Table of lattice parameter a, density of states near the Fermi level and formation energy for crystals with the Heusler structure

Here we look at 12 crystals with the Heusler structure. Their lattice parameter a, density of states near the Fermi level and formation energy were calculated with r2SCAN+rVV10 in VASP and are given in the table.

| crystal | a (Å) | DOS within 0.2 eV of the Fermi level (states/eV per atom) | formation energy (eV/atom) |
|---|---|---|---|
| TiNbAl2 | 6.38 | 0.854 | −0.19 |
| AlOs2Mo | 6.11 | 0.606 | −0.20 |
| CuAu2Sn | 6.54 | 0.257 | 0.04 |
| TaAlOs2 | 6.18 | 0.028 | −0.67 |
| ZrZnCu2 | 6.14 | 0.307 | −0.25 |
| Ni2CuSn | 5.90 | 0.514 | −0.13 |
| V2FeW | 5.92 | 0.400 | 0.02 |
| LiIn2Pt | 6.53 | 0.225 | −0.59 |
| ZrZnIr2 | 6.29 | 0.097 | −0.75 |
| LiIr2Sn | 6.15 | 0.241 | −0.34 |
| Co2CuSn | 5.86 | 0.658 | 0.19 |
| Li2AlAg | 6.21 | 0.284 | −0.10 |

The highest density of states near the Fermi level belongs to TiNbAl2 (0.854 states/eV per atom). The lowest density of states near the Fermi level belongs to TaAlOs2 (0.028 states/eV per atom). The density of states near the Fermi level and the formation energy mostly rise together here. Not every pair fits. AlOs2Mo has a density of states near the Fermi level of 0.606 states/eV per atom and CuAu2Sn one of 0.257 states/eV per atom, so the density of states near the Fermi level of AlOs2Mo is higher, but the formation energy of AlOs2Mo is lower: −0.20 eV/atom, compared with 0.04 eV/atom for CuAu2Sn.